Calculated minimum direct gap and mean nearest-neighbour distance of films that contain oxygen

Each row of the table below is one of 16 films that contain oxygen. The columns give the minimum direct gap and mean nearest-neighbour distance, which we calculated with r2SCAN in VASP.

| crystal | crystal structure | film | minimum direct gap (eV) | mean nearest-neighbour distance (Å) |
|---|---|---|---|---|
| HfSiO4(100) | P-42_1m | 9.0 Å | 5.2 | 1.7281 |
| LaNbO4(001) | I4_1/a | 11.7 Å | 4.5 | 1.9565 |
| MgScGaO4(11-20) | R3m | 4.9 Å | 3.6 | 1.9343 |
| SiO2(110) | C222_1 | 8.8 Å | 3.4 | 1.5906 |
| ZrTiO4(100) | Pmma | 7.8 Å | 3.3 | 1.9284 |
| NbInO4(001) | P2/c | 10.3 Å | 3.2 | 1.9346 |
| HfSnO4(010) | Pnc2 | 9.8 Å | 2.9 | 2.0015 |
| V2CdO6(010) | C2/m | 3.6 Å | 2.9 | 1.7437 |
| TiGeO4(001) | P2_1/c | 4.9 Å | 2.9 | 1.8073 |
| Ga2O3(100) | C2/m | 6.0 Å | 2.9 | 1.8666 |
| NaNO2(110) | Imm2 | 14.8 Å | 2.8 | 1.5500 |
| TaVO5(010) | P2_1/m | 7.4 Å | 2.0 | 1.7701 |
| AlAgO2(010) | Pna2_1 | 3.4 Å | 1.9 | 1.8121 |
| Ag2SO4(010) | Fddd | 8.5 Å | 1.9 | 1.7305 |
| RbO(010) | Immm | 11.9 Å | 1.7 | 2.1416 |
| Cu2O(111) | Pn-3m | 4.9 Å | 1.0 | 1.8305 |

Of all the crystals, RbO(010) had the largest mean nearest-neighbour distance (2.1416 Å), while NaNO2(110) had the smallest (1.5500 Å). Sorting the crystals by mean nearest-neighbour distance did not put the minimum direct gap in any clear order.